Here we compare 8 crystals of two elements by their volume per atom and density. The values are not measured but calculated, with PBE+TS in VASP 6.6.1. Note the difference in kind: the mean atomic mass comes from the formula, not from the calculations.

```
crystal    structure  volume per atom (Å³)  density (g/cm³)  mean atomic mass (u)
BN       zinc blende                  5.84              3.5                  12.4
TaN        NiAs type                 10.71             15.1                  97.5
CaNi2    cubic Laves                 13.67              6.4                  52.5
ScAl3     Cu3Au type                 15.76              3.3                  31.5
BeTe     zinc blende                 22.45              5.1                  68.3
HgS      zinc blende                 26.11              7.4                 116.3
HgSe     zinc blende                 29.58              7.8                 139.8
InTe       rock salt                 30.04              6.7                 121.2
```

- No crystal in the table exceeds InTe in volume per atom, which reaches 30.04 Å³ there, and none falls below BN, at 5.84 Å³.
- There is a tendency for volume per atom and mean atomic mass to go together: a larger volume per atom generally comes with a higher mean atomic mass.
- An exception is ScAl3: its volume per atom is larger than that of TaN (15.76 Å³ against 10.71 Å³), yet its mean atomic mass is lower (31.5 u against 97.5 u).